Below are the work function, mean nearest-neighbour distance, maximum atomic spin moment and density of states near the Fermi level of 9 films with (100) faces. They were calculated with Quantum ESPRESSO, using PBE.

| crystal | crystal structure | film | work function (eV) | mean nearest-neighbour distance (Å) | max. spin moment of an atom (μB) | DOS within 0.2 eV of the Fermi level (states/eV per atom) |
|---|---|---|---|---|---|---|
| Ni3AuPt(100) | – | 8 Å, Au at the surface | 5.0 | 2.549 | 0.83 | 1.58 |
| Ni3PdPt(100) | – | 8 Å, Pd at the surface | 4.9 | 2.545 | 0.91 | 1.64 |
| NiPd(100) | Pmmn | 6.7 Å | 4.5 | 2.481 | 0.92 | 1.83 |
| VO2(100) | P4_2/mnm | 6.9 Å | 5.7 | 1.839 | 1.10 | 0.41 |
| MnP(100) | Pnma | 7.8 Å | 4.9 | 2.292 | 2.40 | 0.69 |
| MnCoB2(100) | Pmn2_1 | 4.5 Å | 5.0 | 1.946 | 2.56 | 0.55 |
| Fe2CoNi(100) | I-4m2 | 5.3 Å | 4.5 | 2.453 | 2.95 | 1.12 |
| MnCoSi(100) | Pnma | 11.4 Å | 4.1 | 2.320 | 3.37 | 0.58 |
| FePd3(100) | Pmmn | 4.4 Å | 5.0 | 2.590 | 3.39 | 0.97 |

As a tendency, the density of states near the Fermi level was higher for crystals with a larger mean nearest-neighbour distance. Against this tendency, the density of states near the Fermi level of FePd3(100) (0.97 states/eV per atom) was lower than that of NiPd(100) (1.83 states/eV per atom), even though its mean nearest-neighbour distance was larger (2.590 Å against 2.481 Å). A similar mean nearest-neighbour distance did not mean a similar density of states near the Fermi level: NiPd(100) and Fe2CoNi(100) had 2.481 Å and 2.453 Å, yet 1.83 states/eV per atom and 1.12 states/eV per atom.